### Results: net spin moment per atom and volume per atom for crystals that contain manganese

The table below lists the net spin moment per atom and volume per atom of 16 crystals that contain manganese, which I calculated with PBE+U in VASP.

| crystal | net moment per atom (μB) | volume per atom (Å³) |
|---|---|---|
| Rb3MnPtO4 (Cmcm) | 0.00 | 20.29 |
| CsRb2Mn2F9 (P6_3/mmc) | 0.57 | 18.50 |
| CsMnOF3 (Pbam) | 0.50 | 17.60 |
| K3MnNiO4 (Cmcm) | 0.44 | 17.50 |
| Mn6PbO8 (Fm-3m) | 1.73 | 15.84 |
| Ba3Mn2O6 (R-3c) | 0.18 | 15.55 |
| K2MnCo2O4 (Cc) | 0.00 | 15.36 |
| LiMn2BiO4 (P4/nmm) | 0.00 | 14.77 |
| Sr2MnFeO5 (Fmmm) | 0.11 | 14.03 |
| Ti2Nb6MnO21 (Cm) | 0.10 | 13.80 |
| Li2MnGaF7 (Imma) | 0.00 | 12.77 |
| NaMn2CoO6 (C2/m) | 0.60 | 12.26 |
| MnIn2Pd3O8 (P-1) | 0.28 | 12.22 |
| Mn2NiP2O8 (P2_1/c) | 0.61 | 12.19 |
| LiMnSbO4 (P4_322) | 0.00 | 12.17 |
| Li4Mn2Ag2O7 (C2) | 0.53 | 10.64 |

Set side by side, the net spin moments per atom and volumes per atom of these crystals show no clear pattern.